## Band gap and mean nearest-neighbour distance of single layers

Below are the band gap and mean nearest-neighbour distance for 9 single layers. All values come from PBEsol calculations that I ran in GPAW 26.7.0.

<table>
<tr><th>crystal</th><th>band gap (eV)</th><th>mean nearest-neighbour distance (Å)</th></tr>
<tr><td>YCl3</td><td>5.047</td><td>2.623</td></tr>
<tr><td>Mo4Se5S3</td><td>1.624</td><td>2.441</td></tr>
<tr><td>Mo4Te4SeS3</td><td>1.242</td><td>2.513</td></tr>
<tr><td>Ge5SnTe3Se3</td><td>0.628</td><td>2.621</td></tr>
<tr><td>HfRe2Se3S3</td><td>0.566</td><td>2.435</td></tr>
<tr><td>MoSnTe2S2</td><td>0.000</td><td>2.533</td></tr>
<tr><td>Ga2AgSbS5</td><td>0.000</td><td>2.401</td></tr>
<tr><td>NbMo3Se2S6</td><td>0.000</td><td>2.419</td></tr>
<tr><td>CoPS3</td><td>0.000</td><td>2.154</td></tr>
</table>

The data show a positive link between mean nearest-neighbour distance and band gap, although some crystals may not follow it. Not every crystal fits. Compared with HfRe2Se3S3, MoSnTe2S2 has a larger mean nearest-neighbour distance (2.533 Å versus 2.435 Å) but a smaller band gap (0.000 eV versus 0.566 eV). YCl3 and Ge5SnTe3Se3 differ little in mean nearest-neighbour distance (2.623 Å versus 2.621 Å) and clearly in band gap (5.047 eV versus 0.628 eV).